### Crystals that contain carbon: calculated minimum optical phonon frequencies

The table lists the minimum optical phonon frequencies of 11 crystals that contain carbon, calculated with r2SCAN+rVV10 in the unnamed plane-wave code. The mean atomic mass follows directly from the formula of each crystal and is not a calculated result.

\begin{tabular}{lrr}
\hline
crystal & min. optical phonon at Γ (cm⁻¹) & mean atomic mass (u) \\
\hline
Ti2CS2 (I4/mmm) & 159.16 & 34.37 \\
SiPbC2 (P3m1) & 141.93 & 64.83 \\
Ti2Se2C (I4/mmm) & 138.67 & 53.14 \\
CO2 (rutile) & 108.63 & 14.67 \\
TiAlMoC (P-3m1) & 96.95 & 45.70 \\
TaSbC2 (R3m) & 75.54 & 81.68 \\
Ga2CCl2 (P-3m1) & 69.37 & 44.47 \\
CO2 (Cmce) & 65.92 & 14.67 \\
CS2 (rutile) & 56.71 & 25.38 \\
H2C6S2I2O (P-1) & 36.31 & 31.38 \\
Se2C (rutile) & 33.97 & 56.65 \\
\hline
\end{tabular}

At the ends of the range of the minimum optical phonon frequency stand Ti2CS2 (159.16 cm⁻¹) and Se2C (33.97 cm⁻¹). No consistent tendency linking the mean atomic mass to the minimum optical phonon frequency is observed in the table. A mean minimum optical phonon frequency of 131.59 cm⁻¹ is obtained for the 3 crystals that contain titanium, compared with 73.55 cm⁻¹ for the rest.